We use Quantum ESPRESSO with PBEsol to calculate the substitution energy and density of states near the Fermi level of 12 fluorine-doped crystals. The table shows the results.

| crystal | crystal structure | defect | substitution energy (eV) | DOS within 0.4 eV of the Fermi level (states/eV per atom) |
|---|---|---|---|---|
| HfTiC2 | P4/mmm | F-doped, cell of 32 atoms | -3.7 | 0.230 |
| Ti3CN2 | C2/m | F-doped, cell of 36 atoms | -0.5 | 0.350 |
| InCu3O2 | R-3m | F-doped, cell of 24 atoms | -0.4 | 0.169 |
| RuO2 | P4_2/mnm | F-doped, cell of 24 atoms | -0.3 | 0.658 |
| SrPd3O4 | Pm-3n | F-doped, cell of 32 atoms | -0.2 | 0.247 |
| PtRuO4 | Cmmm | F-doped, cell of 24 atoms | 0.0 | 0.550 |
| Ba2TiTaO6 | P4/mmm | F-doped, cell of 30 atoms | 0.0 | 0.250 |
| ZrN | rock salt | F-doped, cell of 32 atoms | 0.4 | 0.325 |
| ZrHfN2 | P4/mmm | F-doped, cell of 32 atoms | 0.8 | 0.316 |
| ZrHfTiN3 | P3m1 | F-doped, cell of 24 atoms | 1.2 | 0.369 |
| TaN | NiAs type | F-doped, −1.5% biaxial strain in the (0001) plane, cell of 36 atoms | 1.4 | 0.281 |
| WC | WC type | F-doped, −1.5% biaxial strain in the (0001) plane, cell of 36 atoms | 1.4 | 0.185 |

F-doped RuO2 has the highest density of states near the Fermi level in the table (0.658 states/eV per atom), and F-doped InCu3O2 has the lowest density of states near the Fermi level (0.169 states/eV per atom). Sorting the crystals by density of states near the Fermi level does not bring the substitution energy into any clear order.

I treat the defects as neutral and give their energies for atoms exchanged with the pure elements.